### Shear modulus, bulk modulus and mean nearest-neighbour distance, calculated for crystals that contain aluminium

Below are 10 crystals that contain aluminium with their shear modulus, bulk modulus and mean nearest-neighbour distance. All values were calculated with MACE-MPA-0+D3(BJ) using MACE.

| crystal | structure | shear modulus (GPa) | bulk modulus (GPa) | mean nearest-neighbour distance (Å) |
|---|---|---|---|---|
| Al3Ga5In2N10 | Pm | 123.0 | 224.0 | 2.103 |
| Al2TeO6 | Cmmm | 113.5 | 204.3 | 1.881 |
| AlIn2Si3C3N3 | P31m | 96.4 | 180.4 | 1.879 |
| Al2CS | P3m1 | 54.7 | 109.4 | 2.018 |
| AlGaIn3N5 | R3m | 52.4 | 127.3 | 2.006 |
| GaAlP2 | P3m1 | 43.0 | 93.3 | 2.362 |
| Al2Ga3InAs6 | C222 | 30.9 | 72.6 | 2.472 |
| Al2InSbAs2 | Cm | 26.8 | 66.0 | 2.506 |
| AlSe | R3m | 21.0 | 38.5 | 2.442 |
| AlGa2In3Sb6 | Cm | 20.5 | 49.0 | 2.707 |

Where the bulk modulus is higher, the shear modulus is mostly higher too. For AlGaIn3N5 and Al2CS the order is different: AlGaIn3N5 has the higher bulk modulus (127.3 GPa versus 109.4 GPa), while its shear modulus (52.4 GPa) is lower than that of Al2CS (54.7 GPa).